# Results for films with (100) faces, electron affinity and band gap

Below are 7 films with (100) faces with their electron affinity and band gap. The values were calculated with WC, using GPAW. The geometries come from a prior relaxation with PBEsol.

| crystal | crystal structure | film | electron affinity (eV) | band gap (eV) |
|---|---|---|---|---|
| Ga2O3(100) | C2/m | 17.9 Å | 5.1 | 2.103 |
| SiSn(100) | Ama2 | 4.2 Å, H-capped | 3.0 | 1.934 |
| Al2GaP3(100) | Imm2 | 5.8 Å | 5.2 | 0.380 |
| Si2Sn(100) | I4_1/amd | 8.2 Å, H-capped | 3.7 | 0.643 |
| GaPO4(100) | I-4 | 9.9 Å | 5.2 | 3.309 |
| Ga3As2P(100) | Pmn2_1 | 5.9 Å | 4.9 | 0.225 |
| SiO2(100) | rutile | 8.4 Å | 3.9 | 4.636 |

The band gap is largest for SiO2(100) (4.636 eV) and smallest for Ga3As2P(100) (0.225 eV). I see no clear link between the band gap and the electron affinity here. The mean band gap is 3.349 eV for the 3 crystals that contain oxygen and 0.795 eV for the remainder.